Calculated degree of spin polarisation near the Fermi level and density of states near the Fermi level for crystals of two elements

Below, degree of spin polarisation near the Fermi level and density of states near the Fermi level for 9 crystals of two elements. All of it was calculated in FLEUR at the WC level. We used structures already relaxed with PBE and did not relax them again.

```
crystal              degree of spin polarisation (%)  DOS within 0.2 eV of the Fermi level (states/eV per atom)
CrAs (NiAs type)                               28.47                                                       0.61
ErAl2 (cubic Laves)                            90.14                                                       5.27
ZrFe2 (cubic Laves)                            13.86                                                       0.81
Cr2Te3 (R-3)                                   82.17                                                       0.30
FeRu (R-3m)                                     3.04                                                       1.25
ZrV (Cmmm)                                      7.74                                                       1.77
Fe5W3 (Im-3m)                                  32.39                                                       1.07
FeGe (NiAs type)                               21.09                                                       0.53
FeS (NiAs type)                                14.40                                                       1.05
```

ErAl2 has the highest density of states near the Fermi level in the table, 5.27 states/eV per atom, while Cr2Te3 has the lowest, 0.30 states/eV per atom. Plot degree of spin polarisation near the Fermi level against density of states near the Fermi level for this set and you get a scatter without an obvious trend.